### Table: substitution energy, change in volume per atom and distance to the site's neighbours of point defects in crystals that contain mercury

Here we look at 9 point defects in crystals that contain mercury. For each one the table gives substitution energy, change in volume per atom and distance to the site's neighbours, calculated with r2SCAN using VASP.

```
crystal	crystal structure	defect	substitution energy (eV)	change in volume (%)	mean distance to neighbours (Å)
Mg2Hg2SeS3	Fmm2	Sb-doped, cell of 32 atoms	2.7	2.28	2.7401
Cd4Hg2Se5S	P3m1	P-doped, cell of 36 atoms	2.1	-0.76	2.4936
Cd3Hg3Te4S2	Pm	Sb-doped, cell of 24 atoms	1.4	-0.55	2.7509
Cd3Hg3Te4Se2	Cm	Au-doped, cell of 24 atoms	0.7	-1.55	2.7059
Cu2HgSnS4	I-42m	Au-doped, cell of 32 atoms	0.6	-1.09	2.4877
Cd2HgTeS2	P3m1	Cl-doped, cell of 24 atoms	0.3	3.27	2.9611
KHgAs	P6_3/mmc	In-doped, cell of 24 atoms	0.2	1.08	2.6371
CdHg2Te3	P3m1	I-doped, cell of 24 atoms	0.2	2.65	3.1915
LiHg	CsCl type	Pb-doped, cell of 32 atoms	0.1	1.87	2.9108
```

Most crystals with a larger distance to the site's neighbours also have a larger change in volume per atom. This is a tendency, not a strict rule. The tendency does not hold everywhere. Take Au-doped Cd3Hg3Te4Se2 and P-doped Cd4Hg2Se5S. The distance to the site's neighbours of Au-doped Cd3Hg3Te4Se2 is 2.7059 Å and that of P-doped Cd4Hg2Se5S is 2.4936 Å, so Au-doped Cd3Hg3Te4Se2 has the larger distance to the site's neighbours. Even so, the change in volume per atom of Au-doped Cd3Hg3Te4Se2 is smaller than that of P-doped Cd4Hg2Se5S, -1.55 % compared with -0.76 %.